Results for crystals of space group Fm-3m: mean nearest-neighbour distance and formation energy

So far I have finished 9 crystals of space group Fm-3m. The table shows their mean nearest-neighbour distance and formation energy, all calculated with mBEEF in VASP.

```
crystal    mean nearest-neighbour distance (Å)  formation energy (eV/atom)
Au7W                                    2.8688                       0.372
Rh7W                                    2.6827                      -0.130
Cu7W                                    2.5774                       0.351
Mg2Sc6C                                 2.4905                      -0.228
Mg2Sc6O                                 2.4599                      -0.686
Mg2Sc6N                                 2.4524                      -0.455
Ba2ZrPdO6                               2.2005                      -2.674
Sr2ZrPdO6                               2.1585                      -2.673
Sr2TiSnO6                               2.1369                      -2.946
```

Au7W comes out with the highest formation energy in the table, 0.372 eV/atom, while the lowest formation energy, -2.946 eV/atom, belongs to Sr2TiSnO6. I see a general tendency for a higher formation energy to go with a larger mean nearest-neighbour distance. The trend does not hold for Cu7W and Rh7W. Although the formation energy of Cu7W is higher (0.351 eV/atom compared with -0.130 eV/atom), its mean nearest-neighbour distance of 2.5774 Å is smaller than the 2.6827 Å of Rh7W. I split the table: the mean formation energy is -2.245 eV/atom for the 4 crystals that contain oxygen and -0.018 eV/atom for the remaining ones.